Here you will find 8 point defects in crystals that contain sulfur with their defect formation energy, maximum shift of a host atom and outward shift of the neighbours, each value calculated using PET-MAD-S 1.6+D3(BJ) as implemented in UPET 0.3.1.

```json
[
  {"crystal": "HfSeS", "crystal structure": "P3m1", "defect": "Hf vacancy (site 5 of 5), cell of 44 atoms", "defect formation energy (eV)": 7.70, "max. shift of a host atom (Å)": 0.856, "mean outward shift of neighbours (Å)": -0.2},
  {"crystal": "AgAsS2", "crystal structure": "R-3", "defect": "S-on-As antisite, cell of 24 atoms", "defect formation energy (eV)": 1.36, "max. shift of a host atom (Å)": 0.502, "mean outward shift of neighbours (Å)": 0.1},
  {"crystal": "Bi2Sb2Te5S", "crystal structure": "Cm", "defect": "Te vacancy (site 1 of 5), cell of 29 atoms", "defect formation energy (eV)": 1.62, "max. shift of a host atom (Å)": 0.184, "mean outward shift of neighbours (Å)": -0.2},
  {"crystal": "BaS3", "crystal structure": "P-42_1m", "defect": "Ba vacancy, cell of 31 atoms", "defect formation energy (eV)": 0.70, "max. shift of a host atom (Å)": 0.174, "mean outward shift of neighbours (Å)": 0.0},
  {"crystal": "GaCuSeS", "crystal structure": "I2_12_12_1", "defect": "S-on-Se antisite, cell of 32 atoms", "defect formation energy (eV)": -0.41, "max. shift of a host atom (Å)": 0.173, "mean outward shift of neighbours (Å)": -0.1},
  {"crystal": "GaInS2", "crystal structure": "R3m", "defect": "Ga-on-In antisite, cell of 28 atoms", "defect formation energy (eV)": -0.32, "max. shift of a host atom (Å)": 0.166, "mean outward shift of neighbours (Å)": -0.2},
  {"crystal": "Zn2SeS", "crystal structure": "R3m", "defect": "S-on-Se antisite, cell of 28 atoms", "defect formation energy (eV)": -0.43, "max. shift of a host atom (Å)": 0.081, "mean outward shift of neighbours (Å)": -0.1},
  {"crystal": "W4MoSe5S5", "crystal structure": "Cm", "defect": "S-on-Se antisite (site 4 of 5), cell of 30 atoms", "defect formation energy (eV)": -0.57, "max. shift of a host atom (Å)": 0.054, "mean outward shift of neighbours (Å)": 0.0}
]
```

The maximum shift of a host atom spans a range from 0.054 Å for the S-on-Se antisite in W4MoSe5S5 up to 0.856 Å for the Hf vacancy in HfSeS, which mark the smallest and largest values in the set. The maximum shift of a host atom mostly follows the defect formation energy. Crystals whose defect formation energy is higher generally show a larger maximum shift of a host atom. A case that breaks the pattern is the Te vacancy in Bi2Sb2Te5S. Its defect formation energy of 1.62 eV is higher than the 1.36 eV of the S-on-As antisite in AgAsS2, and yet its maximum shift of a host atom, at 0.184 Å, is smaller than the 0.502 Å of the S-on-As antisite in AgAsS2.